### Calculated formation energy, minimum direct gap, volume per atom and density of crystals of space group C2/m

For this numerical experiment the formation energy, minimum direct gap, volume per atom and density of 16 crystals of space group C2/m were calculated with LDA, using GPAW, and the results are collected in the following table. As a rule, LDA yields slightly smaller volumes than measurement, which leads to slightly high densities.

```
crystal,formation energy (eV/atom),minimum direct gap (eV),volume per atom (Å³),density (g/cm³)
Sc2Si2O7,-3.5020,4.596,11.19,3.48
TiO2,-3.3870,3.025,11.56,3.82
Al2O3,-3.3502,5.054,9.26,3.66
Ba4HfSnO8,-3.0918,3.596,15.89,7.27
Ba4ZrSnO8,-3.0830,3.580,15.94,6.60
Hf2SiGeO8,-3.0693,1.585,10.34,7.84
Ba4TiSnO8,-3.0160,2.921,15.21,6.58
BaCO3,-2.5181,4.210,14.79,4.43
SiGeSn2O8,-2.2113,1.653,10.07,6.41
Ga2O3,-2.1404,2.136,10.60,5.87
Y6ScInN8,-1.8302,0.649,13.29,6.29
SiGePb2O8,-1.7133,0.262,10.91,8.16
Sc2InN3,-1.5120,0.973,11.28,6.05
Sc3AlIn2N6,-1.3112,0.854,10.88,6.05
SiGe4,0.0098,0.665,21.73,4.87
Si5Ge,0.0188,0.342,20.11,2.93
```

The formation energy and the minimum direct gap broadly move in opposite directions, so that crystals whose formation energy is higher usually have a smaller minimum direct gap. An exception to the trend appears when BaCO3 is compared with TiO2. The formation energy of BaCO3, -2.5181 eV/atom, is higher than that of TiO2, -3.3870 eV/atom, and still its minimum direct gap is larger, 4.210 eV against 3.025 eV.